## Calculated electron affinity and ionisation energy for films with (110) faces

The table lists the electron affinity and ionisation energy of 13 films with (110) faces, calculated with LDA in GPAW. We take the crystal structures from an earlier relaxation with r2SCAN.

```
crystal      crystal structure              film  electron affinity (eV)  ionisation energy (eV)
NbN(110)                I4_1md             5.1 Å                    3.23                    3.34
C(110)                 diamond   3.8 Å, H-capped                    1.27                    4.06
TiCoBi(110)       half-Heusler             4.2 Å                    4.32                    4.35
SiGe(110)          zinc blende  21.8 Å, H-capped                    3.61                    4.37
TaC(110)           zinc blende             6.8 Å                    4.39                    4.51
GaSb(110)          zinc blende            13.0 Å                    4.34                    4.70
InAs(110)          zinc blende            17.2 Å                    4.60                    4.93
HgTe(110)          zinc blende             6.9 Å                    4.46                    5.14
GaInS3(110)               C2/m            11.0 Å                    5.49                    5.61
SnSeS(110)                Imma             8.0 Å                    5.22                    5.80
ZnO(110)           zinc blende            11.3 Å                    5.22                    6.27
NbBiO4(110)             Cmc2_1             7.6 Å                    4.85                    7.07
SiO2(110)               rutile            11.9 Å                    4.22                    8.25
```

Of all entries, GaInS3(110) reaches the largest electron affinity (5.49 eV), while C(110) stays at the smallest (1.27 eV). The table shows a tendency for the ionisation energy to increase with the electron affinity. InAs(110) and SiO2(110) go against this tendency: InAs(110) has the larger electron affinity (4.60 eV against 4.22 eV), yet its ionisation energy is lower (4.93 eV against 8.25 eV).